Effective hole mass, effective electron mass and minimum direct gap of crystals that contain sulfur

For 6 crystals that contain sulfur, we calculated the effective hole mass, effective electron mass and minimum direct gap with SCAN in VASP 6.6.1, and the results are collected in the table below. Structural relaxation had been carried out beforehand with rev-vdW-DF2. Unlike the other columns, the mean atomic mass is obtained from the formula rather than from the calculations.

```
crystal    structure  hole mass (mₑ)  mean atomic mass (u)  electron mass (mₑ)  minimum direct gap (eV)
WMo3Se4S4         Pm           0.897                    76                 0.7                      1.1
MgSnS2          P4mm           0.737                    52                 0.3                      1.5
GeSnS2        Pmc2_1           0.560                    64                 0.3                      1.4
Sn3Se2S4        P3m1           0.686                    71                 0.4                      1.4
WMo2Se2S4       P3m1           0.931                    74                 0.6                      1.0
SnPbTeS       Pmn2_1           0.107                   121                 0.2                      0.7
```

There is a clear tendency for the effective electron mass to be larger in crystals whose effective hole mass is larger. Exceptions do occur. MgSnS2 has a larger effective hole mass than Sn3Se2S4 (0.737 mₑ against 0.686 mₑ), yet its effective electron mass is smaller (0.3 mₑ against 0.4 mₑ). The effective electron mass ranges from 0.2 mₑ for SnPbTeS to 0.7 mₑ for WMo3Se4S4. The 3 crystals that contain selenium have a mean effective electron mass of 0.6 mₑ, compared with 0.3 mₑ for the rest.